With PW91 in VASP 6.6.1, the formation energy and minimum direct gap were calculated for 10 crystals of two elements. The table collects the results. No calculation is needed for the mean atomic mass, which follows from the formula alone.

| crystal | structure | mean atomic mass (u) | formation energy (eV/atom) | minimum direct gap (eV) |
|---|---|---|---|---|
| HfO2 | rutile | 70.2 | −3.639 | 3.89 |
| Si7Ge | P-43m | 33.7 | 0.013 | 0.42 |
| HfO2 | fluorite | 70.2 | −3.580 | 3.80 |
| HfO2 | Pca2_1 | 70.2 | −3.639 | 4.57 |
| Hf3N4 | I-43d | 84.5 | −1.533 | 1.94 |
| SiGe2 | Pm | 57.8 | 0.029 | 0.60 |
| Sn3N4 | I-43d | 58.9 | 0.328 | 0.23 |
| Si3N4 | I-43d | 20.0 | −1.030 | 4.23 |
| HfO2 | P4_2/nmc | 70.2 | −3.612 | 4.74 |
| Ge3N4 | Fd-3m | 39.1 | 0.070 | 1.72 |

At the top end of the minimum direct gap range stands HfO2 (P4_2/nmc) with 4.74 eV. The bottom end is Sn3N4 with 0.23 eV. Across the table, a lower formation energy is mostly found in crystals whose minimum direct gap is larger. For Si3N4 and HfO2 (fluorite) the tendency is reversed: minimum direct gap 4.23 eV against 3.80 eV, formation energy −1.030 eV/atom against −3.580 eV/atom, so Si3N4 has the larger minimum direct gap but the higher formation energy.